Using PBEsol in the unnamed code, we calculated the distance to the site's neighbours, maximum gap near the Fermi level, change in volume per atom and substitution energy of 11 oxygen-doped crystals, and the results are listed below.

| crystal | crystal structure | defect | mean distance to neighbours (Å) | max. gap near the Fermi level (eV) | change in volume (%) | substitution energy (eV) |
|---|---|---|---|---|---|---|
| Y3AlN4 | R-3m | O-doped, cell of 32 atoms | 2.412 | 0.292 | −0.58 | −3.21 |
| Sc3InN4 | P4/mmm | O-doped, cell of 32 atoms | 2.301 | 0.295 | −0.20 | −2.81 |
| Sc4AlN5 | I4/m | O-doped, cell of 30 atoms | 2.253 | 0.316 | −0.33 | −3.11 |
| MnCN2 | R-3m | O-doped, cell of 32 atoms | 1.219 | 0.472 | −0.24 | −0.53 |
| Ge3N4 | Fd-3m | O-doped, cell of 28 atoms | 2.065 | 1.650 | 1.31 | −1.21 |
| SiC | R3m | O-doped, cell of 70 atoms | 2.002 | 1.702 | 0.09 | −0.19 |
| Al4GaInN6 | Cm | O-doped, cell of 48 atoms | 2.008 | 2.021 | 0.79 | −0.75 |
| SiGe5N8 | Cc | O-doped, cell of 28 atoms | 1.919 | 2.199 | 1.92 | −0.35 |
| CsHClF | Ima2 | O-doped, cell of 32 atoms | 1.029 | 3.434 | −1.24 | 2.11 |
| Si3N4 | P6_3/m | O-doped, cell of 28 atoms | 1.812 | 3.544 | 0.96 | 1.01 |
| CaF2 | fluorite | O-doped, cell of 48 atoms | 2.367 | 5.881 | 0.28 | 4.61 |

Of all entries, O-doped CaF2 has the largest maximum gap near the Fermi level at 5.881 eV, and O-doped Y3AlN4 has the smallest maximum gap near the Fermi level at 0.292 eV. There is a general tendency for the substitution energy to be higher in crystals whose maximum gap near the Fermi level is larger. Exceptions exist. Take O-doped Sc4AlN5: its maximum gap near the Fermi level, 0.316 eV, is larger than that of O-doped Sc3InN4, 0.295 eV. Yet its substitution energy, −3.11 eV, is lower than that of O-doped Sc3InN4, −2.81 eV. The 8 crystals that contain nitrogen have a mean maximum gap near the Fermi level of 1.349 eV. The rest average 3.672 eV. Every defect is neutral. The energies count atoms as exchanged with the pure elements.